This entry covers 13 zinc vacancies in crystals that contain oxygen. Their outward shift of the neighbours and maximum shift of a host atom were calculated with PBEsol, using VASP 6.6.1.

| crystal | crystal structure | defect | mean outward shift of neighbours (Å) | max. shift of a host atom (Å) |
|---|---|---|---|---|
| La2ZnNiO6 | R-3 | Zn vacancy, cell of 39 atoms | 0.00 | 0.153 |
| Ba2ZnWO6 | Fm-3m | Zn vacancy, cell of 39 atoms | 0.04 | 0.073 |
| MgZnGe2O6 | R3 | Zn vacancy, cell of 39 atoms | 0.08 | 0.126 |
| ZnCdSnO4 | Pmma | Zn vacancy, cell of 27 atoms | 0.08 | 0.127 |
| Zn4SiGeO8 | I-4 | Zn vacancy, cell of 27 atoms | 0.09 | 0.143 |
| Zn2GeSnO6 | R3 | Zn vacancy (site 2 of 2), cell of 39 atoms | 0.11 | 0.192 |
| ZnBe3SeO3 | Pm | Zn vacancy, cell of 31 atoms | 0.14 | 0.303 |
| Mg3ZnO4 | Pm-3m | Zn vacancy, cell of 31 atoms | 0.14 | 0.140 |
| MgZn2CdO4 | Cm | Zn vacancy (site 1 of 2), cell of 31 atoms | 0.17 | 0.283 |
| MgZn7O8 | Cm | Zn vacancy (site 1 of 5), cell of 31 atoms | 0.18 | 0.211 |
| MgZn3O4 | P3m1 | Zn vacancy (site 2 of 3), cell of 31 atoms | 0.19 | 0.345 |
| MgZnCd2O4 | P3m1 | Zn vacancy, cell of 31 atoms | 0.21 | 0.246 |
| ZnCuO2 | P3m1 | Zn vacancy, cell of 35 atoms | 0.21 | 0.398 |

Where the maximum shift of a host atom is larger, the outward shift of the neighbours is mostly larger too. Compare the Zn vacancy in La2ZnNiO6 with the Zn vacancy in MgZnGe2O6. The maximum shift of a host atom of the Zn vacancy in La2ZnNiO6 is larger, at 0.153 Å versus 0.126 Å. Its outward shift of the neighbours, at 0.00 Å versus 0.08 Å, is smaller all the same. The maximum shift of a host atom ranges from 0.073 Å for the Zn vacancy in Ba2ZnWO6 to 0.398 Å for the Zn vacancy in ZnCuO2.